Point defects in crystals that contain sulfur and their maximum shift of a host atom and outward shift of the neighbours

The following table collects calculated values of the maximum shift of a host atom and outward shift of the neighbours for 10 point defects in crystals that contain sulfur. Each value was obtained with PBE+D3(BJ), as implemented in VASP 6.6.1.

| crystal | crystal structure | defect | max. shift of a host atom (Å) | mean outward shift of neighbours (Å) |
|---|---|---|---|---|
| VMoS4 | P-6m2 | V vacancy, cell of 23 atoms | 0.089 | 0.07 |
| ZrHfSeS3 | P3m1 | S vacancy (site 1 of 3), cell of 23 atoms | 0.075 | 0.07 |
| Pt3Se5S | P3m1 | Pt vacancy (site 3 of 3), cell of 35 atoms | 0.179 | 0.05 |
| PdPtTe2S2 | Pm | S vacancy (next to 2 Pd and 1 Pt), cell of 23 atoms | 0.230 | 0.05 |
| Nb2W2Se5S3 | P3m1 | Se-on-S antisite (site 3 of 3), cell of 36 atoms | 0.050 | 0.04 |
| MoSeS | P3m1 | Se vacancy (site 2 of 4), cell of 35 atoms | 0.034 | −0.03 |
| Ta3NbS8 | C2/m | Ta vacancy (site 2 of 2), cell of 23 atoms | 0.219 | −0.05 |
| W4Se7S | P3m1 | W vacancy (site 1 of 4), cell of 35 atoms | 0.065 | −0.06 |
| Nb2SeS3 | P-6m2 | Nb vacancy (site 1 of 3), cell of 35 atoms | 0.090 | −0.09 |
| Al2SeS | P-6m2 | Al vacancy (next to 1 Al and 3 S), +1.5% biaxial strain in the (0001) plane, cell of 31 atoms | 0.924 | −0.43 |

Knowing the outward shift of the neighbours of a crystal in this table says little about its maximum shift of a host atom. The maximum shift of a host atom ranges from 0.034 Å for the Se vacancy in MoSeS to 0.924 Å for the Al vacancy in Al2SeS.